# Calculated mean nearest-neighbour distance, band gap and surface energy of films that contain arsenic

Calculations with PBEsol in GPAW 26.7.0 give the mean nearest-neighbour distance, band gap and surface energy of the 18 films that contain arsenic listed below.

| crystal | crystal structure | film | mean nearest-neighbour distance (Å) | band gap (eV) | surface energy (J/m²) |
|---|---|---|---|---|---|
| Ru2AsP(010) | Pmn2_1 | 16.9 Å | 2.3868 | 0.00 | 2.12 |
| RuAs2(100) | Pnnm | 8.1 Å | 2.3912 | 0.00 | 2.29 |
| In2AsP(11-20) | R-3m | 7.8 Å | 2.6392 | 0.00 | 0.66 |
| IrAs2(010) | P2_1/c | 12.2 Å | 2.4068 | 0.00 | 1.61 |
| BaNi2As2(001) | C2/m | 3.9 Å | 2.4320 | 0.00 | 0.77 |
| Al2GaAs3(001) | Immm | 22.4 Å | 2.5851 | 0.00 | 0.87 |
| AlGaInAs3(010) | Imm2 | 6.2 Å | 2.4976 | 0.16 | 0.72 |
| Al4GaAs5(100) | Imm2 | 6.0 Å | 2.4499 | 0.22 | 0.84 |
| SrCd2As2(0001) | P-3m1 | 7.3 Å | 2.7341 | 0.27 | 0.52 |
| AlGa2In2As5(010) | Cm | 6.2 Å | 2.4901 | 0.36 | 0.68 |
| CdAs(010) | Pbca | 7.8 Å | 2.5504 | 0.67 | 0.53 |
| AlGa3In2As6(10-10) | P31m | 6.1 Å | 2.4804 | 0.77 | 0.59 |
| MgGeAs2(110) | I-42d | 10.6 Å | 2.4519 | 0.87 | 0.66 |
| AlGa2As3(100) | Imm2 | 8.1 Å | 2.4460 | 0.98 | 0.72 |
| InAs(110) | zinc blende | 4.3 Å | 2.5831 | 1.49 | 0.46 |
| Al2BAs3(11-20) | P3m1 | 3.8 Å | 2.1938 | 1.50 | 0.53 |
| Na3AsS4(001) | I-43m | 10.5 Å | 2.4348 | 1.75 | 0.30 |
| KAsF6(11-20) | R-3 | 11.1 Å | 1.8970 | 5.04 | 0.06 |

The surface energy ranges from 0.06 J/m² for KAsF6(11-20) to 2.29 J/m² for RuAs2(100). In general, the band gap is smaller where the surface energy is higher, though not in every case. AlGa2As3(100) and SrCd2As2(0001) go against the tendency. With 0.72 J/m² against 0.52 J/m², the surface energy of AlGa2As3(100) is higher, while its band gap, 0.98 eV, is larger than that of SrCd2As2(0001), 0.27 eV. Another exception: Al4GaAs5(100) has a higher surface energy than In2AsP(11-20) (0.84 J/m² against 0.66 J/m²), yet its band gap is larger, 0.22 eV compared with 0.00 eV.